**Data brief on point defects in crystals that contain aluminium: maximum shift of a host atom, outward shift of the neighbours and defect formation energy**

The table holds calculated maximum shift of a host atom, outward shift of the neighbours and defect formation energy for 10 point defects in crystals that contain aluminium. All runs used PBEsol in VASP.

| crystal | crystal structure | defect | max. shift of a host atom (Å) | mean outward shift of neighbours (Å) | defect formation energy (eV) |
|---|---|---|---|---|---|
| Ti4AlGeC2 | P-6m2 | Al-on-Ti antisite (site 1 of 2), cell of 32 atoms | 0.02 | 0.02 | 1.81 |
| Al4In2P5N | Cm | P-on-Al antisite (site 3 of 4), cell of 24 atoms | 0.12 | −0.06 | 2.20 |
| Al3GaSb4 | P-43m | Al vacancy, cell of 31 atoms | 0.37 | −0.35 | 2.52 |
| Al5AsP4 | I-4 | Al-on-As antisite, cell of 40 atoms | 0.18 | 0.11 | 4.03 |
| Al4FeHgS8 | F-43m | Al vacancy, cell of 27 atoms | 0.16 | 0.05 | 5.02 |
| Al4GaP5 | Cm | Al vacancy (site 3 of 4), cell of 29 atoms | 0.15 | −0.12 | 5.13 |
| Al3B5N8 | Cm | N vacancy (site 7 of 8), cell of 31 atoms | 0.21 | 0.13 | 6.29 |
| Y2AlN3 | R3 | Al vacancy (site 2 of 2), cell of 23 atoms | 0.53 | 0.48 | 7.61 |
| Zr5Al2C3 | R-3m | Zr vacancy (site 1 of 3), cell of 29 atoms | 0.16 | 0.15 | 8.10 |
| Sc2AlN3 | P-3m1 | Al vacancy, cell of 23 atoms | 0.12 | 0.12 | 8.17 |

The Al vacancy in Sc2AlN3 has the highest defect formation energy here (8.17 eV), while the Al-on-Ti antisite in Ti4AlGeC2 has the lowest (1.81 eV). I see a tendency for a larger outward shift of the neighbours to go with a higher defect formation energy. It is not without exceptions. Compare the Al-on-Ti antisite in Ti4AlGeC2 with the Al vacancy in Al3GaSb4: the Al-on-Ti antisite in Ti4AlGeC2 has the larger outward shift of the neighbours (0.02 Å versus −0.35 Å), but a defect formation energy (1.81 eV) that is lower than that of the Al vacancy in Al3GaSb4 (2.52 eV). The defects carry no charge, and atoms are exchanged with the pure elements in the energies given.